## Elastic constant C12, effective electron mass, minimum direct gap and mean nearest-neighbour distance across a set of crystals that contain calcium

We start from 12 crystals that contain calcium. For each of them the table gives the elastic constant C12, effective electron mass, minimum direct gap and mean nearest-neighbour distance, calculated at the LDA level with VASP 6.6.1.

```
crystal,C12 (GPa),electron mass (mₑ),minimum direct gap (eV),mean nearest-neighbour distance (Å)
Ca2ZrSnO6 (P4/mmm),160.19,0.369,3.8,2.1727
CaTiO3 (cubic perovskite),106.80,0.500,2.2,2.0640
BaCaHf2O6 (P4/mmm),90.24,0.455,3.8,2.1925
SrCaO2 (R-3m),65.87,0.506,3.4,2.4267
CaO (rock salt),62.89,0.526,3.8,2.3595
CaClF (P4/nmm),43.32,0.589,5.3,2.4949
BaCaCl2F2 (P4mm),37.33,0.562,4.8,2.5921
CaMgFeH6 (F-43m),34.37,0.854,1.5,1.7332
BaCa2Sb2 (P-3m1),27.90,0.482,1.3,3.1793
CaCl2 (fluorite),22.08,0.732,4.5,2.8265
CaLiBi (half-Heusler),20.56,0.490,1.7,3.0546
Na2Ca3Te4 (P-43m),17.65,0.310,2.9,3.0114
```

Crystals with a higher elastic constant C12 mostly have a smaller mean nearest-neighbour distance, although this is a tendency rather than a strict rule. A counterexample is found in SrCaO2 and CaMgFeH6: 65.87 GPa against 34.37 GPa in elastic constant C12, so SrCaO2 has the higher elastic constant C12, but 2.4267 Å against 1.7332 Å in mean nearest-neighbour distance, so its mean nearest-neighbour distance is larger.